**Table of electron affinity, band gap and ionisation energy for films with (0001) faces**

For 6 films with (0001) faces we calculated the electron affinity, band gap and ionisation energy with WC, using SIESTA, and the results are collected in the following table. All structures used here had first been relaxed with PBE.

```
crystal,crystal structure,film,electron affinity (eV),band gap (eV),ionisation energy (eV)
AlGaO3(0001),R-3,13.4 Å,3.11,3.52,6.625
ZnSnO3(0001),R-3,9.5 Å,4.83,1.94,6.774
Si3N4(0001),P6_3/m,7.3 Å,3.96,1.74,5.708
GaInO3(0001),R-3,14.3 Å,4.64,1.50,6.146
Ge3N4(0001),P6_3/m,7.8 Å,5.31,0.54,5.853
Rb3As(0001),P6_3/mmc,5.4 Å,0.60,0.28,0.880
```

AlGaO3(0001) has the largest band gap here, 3.52 eV, while Rb3As(0001) has the smallest band gap, 0.28 eV. The band gap and the ionisation energy mostly rise together here.

The tendency does not hold everywhere. Compare AlGaO3(0001) and ZnSnO3(0001): the band gap is 3.52 eV for AlGaO3(0001) and 1.94 eV for ZnSnO3(0001), while the ionisation energy is 6.625 eV for AlGaO3(0001) and 6.774 eV for ZnSnO3(0001), so the ionisation energy of AlGaO3(0001) is lower. Among the crystals that contain oxygen, 3 in all, the mean band gap is 2.32 eV, while the remaining crystals average 0.85 eV.